# Volume per atom and minimum direct gap across crystals with the half-Heusler structure that contain antimony

This entry collects the volume per atom and minimum direct gap of 6 crystals with the half-Heusler structure that contain antimony. All values come from TPSS calculations run in VASP.

| crystal | volume per atom (Å³) | minimum direct gap (eV) |
|---|---|---|
| NbFeSb | 17.274 | 1.28 |
| VFeSb | 15.805 | 1.11 |
| TaFeSb | 17.232 | 1.57 |
| LiZnSb | 21.323 | 0.85 |
| NbRuSb | 19.582 | 1.47 |
| TaRuSb | 19.439 | 1.86 |

Plotted against each other, the minimum direct gap and the volume per atom of these crystals scatter without a clear trend. In the sequence VFeSb 15.805 Å³, NbFeSb 17.274 Å³, TaFeSb 17.232 Å³, only one element changes, descending its group, yet the volume per atom goes up at some steps and down at others. A mean volume per atom of 16.770 Å³ is found for the 3 crystals that contain iron, compared with 20.115 Å³ for all other entries. The largest volume per atom in the set belongs to LiZnSb (21.323 Å³), and the smallest belongs to VFeSb (15.805 Å³).